**A table of density of states near the Fermi level, minimum optical phonon frequency and product of resistivity and mean free path for crystals that contain indium**

The following table collects density of states near the Fermi level, minimum optical phonon frequency and product of resistivity and mean free path for 17 crystals that contain indium. These are calculated values, obtained with PBEsol using VASP 6.6.1.

```
crystal                DOS within 0.2 eV of the Fermi level (states/eV per atom)  min. optical phonon at Γ (cm⁻¹)  resistivity × mean free path (×10⁻¹⁶ Ω m²)
In3Au (Pmm2)                                                               0.426                            11.00                                         7.2
InSb (C2/m)                                                                0.518                            13.68                                         7.8
InAgBi (Imm2)                                                              0.417                            33.96                                        10.3
In2CuAg (Pmm2)                                                             0.292                            38.09                                        10.9
InCuAu2 (P3m1)                                                             0.273                            49.32                                        12.5
In4AgAu (P4/mmm)                                                           0.372                            53.85                                        10.9
InAu2Sb (P-6m2)                                                            0.333                            56.92                                        12.6
InAg2Au (P4/mmm)                                                           0.290                            76.32                                         9.2
InAg2Sb (P-6m2)                                                            0.349                            85.13                                        12.5
InAuBi (half-Heusler)                                                      0.601                            86.33                                         9.6
MgInAg2 (Heusler)                                                          0.205                            86.39                                        11.9
ZnInGe (half-Heusler)                                                      0.514                            92.54                                         8.7
Li2LaIn (Heusler)                                                          0.271                            93.70                                        52.2
In2CoCu (Heusler)                                                          0.588                           108.13                                         8.8
InPd2Sb (P-6m2)                                                            0.487                           112.80                                        10.1
InAuPd (half-Heusler)                                                      0.437                           114.15                                         8.7
Li2MgIn (Heusler)                                                          0.300                           146.82                                        11.2
```

The product of resistivity and mean free path ranges from 7.2 ×10⁻¹⁶ Ω m² for In3Au to 52.2 ×10⁻¹⁶ Ω m² for Li2LaIn. Crystals with a larger product of resistivity and mean free path tend to have a lower density of states near the Fermi level. An exception is InAuBi. Its product of resistivity and mean free path (9.6 ×10⁻¹⁶ Ω m²) is larger than that of In3Au (7.2 ×10⁻¹⁶ Ω m²), while its density of states near the Fermi level (0.601 states/eV per atom) is higher than that of In3Au (0.426 states/eV per atom).